**Results for crystals of space group Cm: Young's modulus, mean nearest-neighbour distance and density**

Listed below are the Young's modulus, mean nearest-neighbour distance and density of 8 crystals of space group Cm, as calculated with GFN1-xTB in tblite 0.8.0.

```json
[
  {"crystal": "AlB5P6", "Young's modulus (GPa)": 228.7, "mean nearest-neighbour distance (Å)": 2.02, "density (g/cm³)": 2.74},
  {"crystal": "AlGa2In2P5", "Young's modulus (GPa)": 88.8, "mean nearest-neighbour distance (Å)": 2.43, "density (g/cm³)": 3.91},
  {"crystal": "Si2Sn", "Young's modulus (GPa)": 81.6, "mean nearest-neighbour distance (Å)": 2.45, "density (g/cm³)": 3.91},
  {"crystal": "Si7Ge4Sn3", "Young's modulus (GPa)": 87.4, "mean nearest-neighbour distance (Å)": 2.45, "density (g/cm³)": 4.08},
  {"crystal": "Si2Ge2Sn", "Young's modulus (GPa)": 84.1, "mean nearest-neighbour distance (Å)": 2.46, "density (g/cm³)": 4.32},
  {"crystal": "Si6GeSn5", "Young's modulus (GPa)": 68.3, "mean nearest-neighbour distance (Å)": 2.46, "density (g/cm³)": 4.40},
  {"crystal": "AlGa6InAs6P2", "Young's modulus (GPa)": 73.0, "mean nearest-neighbour distance (Å)": 2.44, "density (g/cm³)": 4.74},
  {"crystal": "Si2Ge3Sn5", "Young's modulus (GPa)": 64.2, "mean nearest-neighbour distance (Å)": 2.55, "density (g/cm³)": 5.16}
]
```

- The density and the Young's modulus tend to move in opposite directions: where the density is higher, the Young's modulus is usually lower.
- An exception: Si7Ge4Sn3 has a density of 4.08 g/cm³ and Si2Sn one of 3.91 g/cm³, so the density of Si7Ge4Sn3 is higher. Even so, the Young's modulus of Si7Ge4Sn3 (87.4 GPa) is higher than that of Si2Sn (81.6 GPa).
- Averaged over the 5 crystals that contain silicon, the Young's modulus is 77.1 GPa. For the remaining crystals the mean is 130.2 GPa.
- The Young's modulus is highest for AlB5P6 (228.7 GPa) and lowest for Si2Ge3Sn5 (64.2 GPa).